## Crystals of space group C2/c: band gaps

The band gaps tabulated here were calculated for 14 crystals of space group C2/c. The calculations used PBEsol and were run in VASP. The mean atomic mass is not a calculated result but follows directly from the chemical formula.

| crystal | mean atomic mass (u) | band gap (eV) |
|---|---|---|
| TaW2Mo | 161.15 | 0.0 |
| Hf4CN3 | 96.00 | 0.0 |
| NaNiTe2 | 84.22 | 0.0 |
| Sn3SeS2 | 83.20 | 0.0 |
| SbS2 | 61.96 | 0.3 |
| LaScO3 | 46.37 | 4.0 |
| Sr2MnO3 | 46.36 | 0.3 |
| Li2PbO3 | 44.85 | 1.2 |
| Ca2In2O5 | 43.31 | 1.0 |
| ZnGeO3 | 37.20 | 1.8 |
| LuTiSi2O7 | 35.55 | 0.0 |
| SrAl4O7 | 25.63 | 3.8 |
| CaSi2O5 | 22.03 | 4.9 |
| Li2TiO3 | 18.29 | 2.5 |

Taken as a whole, the table suggests that a lower mean atomic mass usually accompanies a larger band gap. An exception is LaScO3 compared with LuTiSi2O7: although the band gap of LaScO3 is larger (4.0 eV against 0.0 eV), its mean atomic mass is higher (46.37 u against 35.55 u). Splitting the table, the 9 entries that contain oxygen average 2.2 eV in band gap, compared with 0.1 eV for the others.